### Formation energy and bulk modulus of crystals that contain barium

For 17 crystals that contain barium, the formation energy and bulk modulus given here were computed at the MACE-MPA-0 level using MACE.

| crystal | formation energy (eV/atom) | bulk modulus (GPa) |
|---|---|---|
| Ba3SrHf4O12 (Im-3m) | −3.5249 | 161 |
| Ba2LuTaO6 (P4/mmm) | −3.2707 | 138 |
| BaSrTi2O6 (Fm-3m) | −3.2513 | 174 |
| BaZrAl2O6 (P2_1/c) | −3.1471 | 114 |
| BaNbO3 (cubic perovskite) | −2.9136 | 156 |
| Ba2ZrSnO6 (P4/mmm) | −2.8564 | 141 |
| Ba4TiNbSn2O12 (I4/mmm) | −2.7261 | 129 |
| Ba3ZrRu2O9 (P-3m1) | −2.3880 | 156 |
| Ba4S3O (Pm-3m) | −2.0865 | 44 |
| BaSrCu2O4 (P-1) | −1.8002 | 84 |
| BaSrPb2O6 (Fm-3m) | −1.7961 | 104 |
| Ba2ZrTiSe6 (Fm-3m) | −1.4945 | 53 |
| Ba2CaPbO (P4/mmm) | −1.4217 | 39 |
| BaSrIn2As2 (Pm) | −0.6891 | 35 |
| BaSrGa4 (Pmmm) | −0.4913 | 36 |
| BaZrAl4Si4 (P2/m) | −0.2017 | 71 |
| Ba2Mg (I4/mcm) | 0.0106 | 10 |

Taken as a whole, the entries with a higher bulk modulus show a lower formation energy in most cases. Ba3ZrRu2O9 and BaZrAl2O6 run counter to this tendency. Ba3ZrRu2O9 has the higher bulk modulus of the two, 156 GPa against 114 GPa, but a higher formation energy, −2.3880 eV/atom against −3.1471 eV/atom. Another exception concerns BaZrAl4Si4 and Ba2CaPbO. Although the bulk modulus of BaZrAl4Si4 (71 GPa) is higher than that of Ba2CaPbO (39 GPa), the formation energy of BaZrAl4Si4 (−0.2017 eV/atom) is higher than that of Ba2CaPbO (−1.4217 eV/atom). A mean formation energy of −2.5985 eV/atom is found for the 12 crystals that contain oxygen, against −0.5732 eV/atom for all other entries. The highest formation energy in the table belongs to Ba2Mg (0.0106 eV/atom), and the lowest to Ba3SrHf4O12 (−3.5249 eV/atom).

Whether all of these crystals can actually be made is not shown by such calculations, and some are known only on paper.